This table covers 10 point defects in crystals that contain oxygen. Their maximum atomic spin moment and maximum gap near the Fermi level were calculated in VASP at the r2SCAN+rVV10 level. Structural relaxation was done separately, with PBEsol.

```
crystal    crystal structure                                      defect  max. spin moment of an atom (μB)  max. gap near the Fermi level (eV)
MnH2O2                     –          O vacancy, sheet, cell of 34 atoms                             4.567                               0.848
GeO2                P4_2/mnm                  Fe-doped, cell of 24 atoms                             1.732                               0.994
GeNi2O4               spinel            H interstitial, cell of 29 atoms                             1.620                               1.722
LiTaO3                  Cmcm                  Mo-doped, cell of 30 atoms                             0.842                               2.132
SiGeN2O                   Cm                Ge vacancy, cell of 29 atoms                             0.755                               2.362
HfO2                  Pca2_1                                      25% Nb                             0.750                               3.105
Zr2SiGeO8                I-4  Zr vacancy (site 2 of 2), cell of 23 atoms                             0.680                               3.120
SnO2                P4_2/mnm                Sn vacancy, cell of 23 atoms                             0.593                               1.166
YNbO4                   P2/c            H interstitial, cell of 25 atoms                             0.568                               3.547
Al2O3                   R-3c                Al vacancy, cell of 39 atoms                             0.423                               6.362
```

Of all entries, the Al vacancy in Al2O3 has the largest maximum gap near the Fermi level, at 6.362 eV, and the O vacancy in MnH2O2 the smallest, at 0.848 eV. Crystals with a larger maximum atomic spin moment tend to have a smaller maximum gap near the Fermi level. The Ge vacancy in SiGeN2O runs against this trend: its maximum atomic spin moment is larger than that of the Sn vacancy in SnO2 (0.755 μB against 0.593 μB), yet its maximum gap near the Fermi level, at 2.362 eV, is larger than the 1.166 eV of the Sn vacancy in SnO2.